Each row gives density of states near the Fermi level, energy above the bulk and layer spacing for one of 8 sheets that contain tellurium. The values come from rev-vdW-DF2 calculations in VASP.

```
crystal        form  DOS within 0.2 eV of the Fermi level (states/eV per atom)  energy above the bulk (J/m²)  layer spacing (Å)
Ga2TeSe2   2 layers                                                        0.3                         0.304              9.525
HfPtTe2S2  2 layers                                                        0.3                         0.392              6.265
CoTe2      3 layers                                                        0.6                         0.704              5.567
PdPtTeS    2 layers                                                        0.6                         0.669              6.264
SnTeS      3 layers                                                        0.4                         0.355              6.176
VTe2       4 layers                                                        0.7                         0.415              6.819
Hf2TeSe2S  2 layers                                                        0.1                         0.320              6.362
HfSnTe2S2  2 layers                                                        0.2                         0.308              6.443
```

- Of all crystals listed, CoTe2 has the highest energy above the bulk (0.704 J/m²) and Ga2TeSe2 the lowest (0.304 J/m²).
- Where the density of states near the Fermi level is higher, the energy above the bulk is mostly higher too.
- Compare Ga2TeSe2 with Hf2TeSe2S. The density of states near the Fermi level is 0.3 states/eV per atom for Ga2TeSe2 and 0.1 states/eV per atom for Hf2TeSe2S. The energy above the bulk is 0.304 J/m² for Ga2TeSe2 and 0.320 J/m² for Hf2TeSe2S, so Ga2TeSe2 has the lower energy above the bulk despite its higher density of states near the Fermi level.
- Mean energy above the bulk: 0.340 J/m² for the 3 crystals that contain hafnium, 0.489 J/m² for the rest.